**Table of electron affinity and ionisation energy for films that contain oxygen**

The table below lists the electron affinity and ionisation energy of 18 films that contain oxygen, calculated with PBE in SIESTA. The crystal structures were relaxed with PBEsol before these calculations.

```
crystal         crystal structure    film  electron affinity (eV)  ionisation energy (eV)
WO3(100)                   P4/ncc   7.9 Å                    6.73                     8.3
ZrGeO4(100)                  Cmmm  13.1 Å                    6.50                     7.5
GeO2(001)                  rutile   7.2 Å                    6.39                     6.8
SiGeO4(100)                Pmn2_1   7.0 Å                    5.90                     6.8
RuWO4(001)                P-42_1m   5.7 Å                    4.73                     5.1
SiO2(001)                  rutile   6.7 Å                    4.57                     6.8
TiNbO4(010)                  Pnc2   9.3 Å                    4.55                     4.6
MgHgO2(11-20)                P3m1   8.4 Å                    4.45                     5.5
Mg2ZnO3(10-10)              P-3m1   7.8 Å                    3.74                     3.8
LuTaO4(010)                  P2/c  10.8 Å                    3.41                     7.5
Bi2SeO2(101)               I4/mmm   3.7 Å                    3.31                     5.0
ScTaO4(001)                  C2/m  19.5 Å                    3.17                     6.6
YZnPO(11-20)                 R-3m   3.8 Å                    2.59                     4.5
LiNbO2(11-20)            P6_3/mmc   5.8 Å                    2.40                     2.5
CaMgO2(10-10)                R-3m   5.5 Å                    1.68                     4.1
KLaHf2O6(100)               I-42m   5.7 Å                    1.09                     5.0
Sc2O3(0001)                  R-3c   4.7 Å                    1.04                     3.8
Y2O3(0001)                   R-3c  12.4 Å                    0.38                     3.2
```

The highest ionisation energy belongs to WO3(100), and the lowest to LiNbO2(11-20). A larger electron affinity tends to come with a higher ionisation energy in this table. RuWO4(001) does not fit this tendency. Its electron affinity is larger than that of LuTaO4(010) (4.73 eV against 3.41 eV), yet its ionisation energy is lower (5.1 eV against 7.5 eV). The 3 crystals that contain germanium have a mean ionisation energy of 7.0 eV, the others one of 5.1 eV.